# Sommerfeld coefficient and maximum lasting d-shell moment of crystals that contain silicon

The table lists the Sommerfeld coefficient and maximum lasting d-shell moment of 9 crystals that contain silicon, calculated with PBEsol+DMFT in w2dynamics. The crystal structures had been relaxed with r2SCAN before these calculations. The DMFT results are for the paramagnetic state at 600 K.

| crystal | structure | Sommerfeld coefficient γ (mJ/(K²·mol of atoms)) | max. lasting moment of a d shell (μB) |
|---|---|---|---|
| RuSiO4 | Cmmm | 4.643 | 0.90 |
| Ni2Pt2SiGe | P4mm | 0.285 | 0.00 |
| Mn3Si | Pm-3n | 12.166 | 1.08 |
| TaMoSi2Ge2 | Amm2 | 0.686 | 0.10 |
| TaPdSi | P-62m | 2.562 | 0.03 |
| TiTaSi2 | Pmc2_1 | 1.177 | 0.10 |
| Ti2SiN | P6_3/mmc | 0.954 | 0.08 |
| PdPt3Si4 | Pm | 0.600 | 0.01 |
| AlFe5Si4 | P4/mmm | 0.810 | 0.12 |

Mn3Si had the largest maximum lasting d-shell moment in the table (1.08 μB), and Ni2Pt2SiGe had the smallest maximum lasting d-shell moment (0.00 μB). A larger Sommerfeld coefficient generally went together with a larger maximum lasting d-shell moment. Against this tendency, the maximum lasting d-shell moment of TaPdSi (0.03 μB) was smaller than that of AlFe5Si4 (0.12 μB), even though its Sommerfeld coefficient was larger (2.562 mJ/(K²·mol of atoms) against 0.810 mJ/(K²·mol of atoms)).